For 11 crystals of space group P3m1 that contain selenium, the band gaps given below were obtained from PBEsol calculations carried out in Quantum ESPRESSO. All values refer to crystal structures that had been relaxed with PBE in an earlier step. Of the quantities in the table, the mean atomic mass alone is fixed by the formula and is not a calculated result.

| crystal | mean atomic mass (u) | band gap (eV) |
|---|---|---|
| Hg4TeSeS2 | 134.13 | 0.000 |
| CdHgTeSe | 129.89 | 0.000 |
| Cd3Hg3Se5S | 113.83 | 0.000 |
| YAuSe2 | 110.95 | 0.000 |
| ZnPbSe2 | 107.63 | 0.680 |
| Cd6Se5S | 91.78 | 0.431 |
| Zn3Cd3Se5S | 80.02 | 0.516 |
| Mg2ZnCd3Se5S | 73.18 | 0.780 |
| ZnBe2Cd3Se5S | 70.63 | 0.574 |
| MgCdSeS | 61.94 | 1.238 |
| MgZnSeS | 50.18 | 1.534 |

The 3 crystals that contain magnesium have a mean band gap of 1.184 eV, compared with 0.275 eV for the others. Mean atomic mass and band gap are negatively correlated in this set: crystals whose mean atomic mass is higher mostly have a smaller band gap. Compared with Zn3Cd3Se5S, ZnPbSe2 combines a higher mean atomic mass (107.63 u versus 80.02 u) with a larger band gap (0.680 eV versus 0.516 eV), contrary to the tendency stated above. It is usual for PBEsol to give band gaps smaller than those measured.